## Calculated density of states near the Fermi level and net spin moment per atom for crystals of space group I4/mmm

Below you will find 6 crystals of space group I4/mmm with their density of states near the Fermi level and net spin moment per atom, all of them computed with WC in FLEUR MaX-R8.1. These values were computed on structures that had already been relaxed with r2SCAN.

| crystal | DOS within 0.2 eV of the Fermi level (states/eV per atom) | net moment per atom (μB) |
|---|---|---|
| CuF | 0.643 | 0.00 |
| KFe2As2 | 0.785 | 0.46 |
| Fe2PdPt5 | 1.127 | 1.07 |
| MnCo5Ni2 | 1.192 | 1.53 |
| MnCo5Pt2 | 1.231 | 1.56 |
| MnCo5Pd2 | 1.077 | 1.59 |

On the whole, the density of states near the Fermi level tends to be higher where the net spin moment per atom is larger. Compare MnCo5Pd2 and MnCo5Ni2: the net spin moment per atom is larger for MnCo5Pd2 (1.59 μB, against 1.53 μB), but the density of states near the Fermi level is lower (1.077 states/eV per atom, against 1.192 states/eV per atom). No uniform trend of the net spin moment per atom accompanies the steps down the group in MnCo5Ni2 1.53 μB, MnCo5Pd2 1.59 μB, MnCo5Pt2 1.56 μB.